Bulk modulus, volume per atom and shear modulus of crystals that contain bismuth

This table reports the bulk modulus, volume per atom and shear modulus of 10 crystals that contain bismuth, calculated with PET-OMat-S using UPET.

```
crystal       structure  bulk modulus (GPa)  volume per atom (Å³)  shear modulus (GPa)
Ta2FeBiO8            Cm              165.05                 13.05                64.20
YPtBi      half-Heusler               79.34                 25.59                42.44
Pt4Bi3Sb5            R3               91.54                 24.56                38.53
AlCu6Bi            Pmm2               95.95                 14.38                28.33
Al3BiSbAs          P3m1               48.56                 28.94                28.30
LuBi          rock salt               50.44                 30.44                25.89
CuPdSnBi           Pmm2               78.15                 21.41                22.47
Cu6BiPS8          F-43m               66.42                 19.15                18.52
ThBi3        Cu3Au type               58.99                 30.82                15.03
Sc2InBi3          P-6m2               43.01                 30.10                 3.62
```

Crystals with a higher bulk modulus tend to have a smaller volume per atom. One deviation concerns YPtBi and Cu6BiPS8, where the bulk modulus is higher for YPtBi (79.34 GPa, compared with 66.42 GPa for Cu6BiPS8) but the volume per atom of YPtBi (25.59 Å³) is larger than that of Cu6BiPS8 (19.15 Å³). Across the table, the bulk modulus ranges from 43.01 GPa for Sc2InBi3 to 165.05 GPa for Ta2FeBiO8.